### Table of transverse speed of sound and elastic constant C44 for crystals that contain boron

The table below lists transverse speed of sound and elastic constant C44 for 6 crystals that contain boron. These are calculated values, obtained with PET-MAD-S 1.6 using UPET 0.3.1.

| crystal | structure | transverse speed of sound (km/s) | C44 (GPa) |
|---|---|---|---|
| BN | zinc blende | 10.24 | 451 |
| Ti4BN3 | Pm-3m | 5.86 | 152 |
| TiNbB2 | P4/mmm | 4.78 | 105 |
| AlB3As2P2 | R3m | 4.65 | 76 |
| Nb2BP | P6_3/mmc | 4.45 | 178 |
| Y3ScIn4B4N12 | P3m1 | 3.04 | 46 |

The transverse speed of sound and the elastic constant C44 broadly move together here. A higher transverse speed of sound usually means a higher elastic constant C44, though not in every case. TiNbB2 goes against this. Its transverse speed of sound is higher than that of Nb2BP (4.78 km/s against 4.45 km/s), yet its elastic constant C44 is lower (105 GPa against 178 GPa).